### Elastic constant C12 and mean nearest-neighbour distance for a set of crystals that contain copper

The table covers 8 crystals that contain copper. Their elastic constant C12 and mean nearest-neighbour distance were not measured but calculated, using LDA as implemented in SIESTA 5.4.2. No calculation was needed for the mean atomic mass, which followed from the formula.

| crystal | structure | C12 (GPa) | mean atomic mass (u) | mean nearest-neighbour distance (Å) |
|---|---|---|---|---|
| Al2CuAsSe2 | I-4m2 | 40.4 | 58.40 | 2.40 |
| CuPdO2 | R-3m | 138.0 | 50.49 | 1.93 |
| CuAgI2 | P3m1 | 38.8 | 106.30 | 2.62 |
| Li2CuPb | F-43m | 49.2 | 71.16 | 2.72 |
| Al2CoCu | Heusler | 147.8 | 44.11 | 2.48 |
| CuS | P4_2/mmc | 43.7 | 47.80 | 2.25 |
| CuCl | zinc blende | 67.7 | 49.50 | 2.27 |
| MgCu2SiS4 | I-42m | 81.6 | 38.47 | 2.21 |

The elastic constant C12 ranged from 38.8 GPa for CuAgI2 to 147.8 GPa for Al2CoCu. Where the elastic constant C12 was higher, the mean atomic mass was mostly lower. An example that did not follow was CuPdO2 against CuS. The elastic constant C12 was 138.0 GPa for CuPdO2 and 43.7 GPa for CuS, yet the mean atomic mass of CuPdO2 (50.49 u) was higher than that of CuS (47.80 u).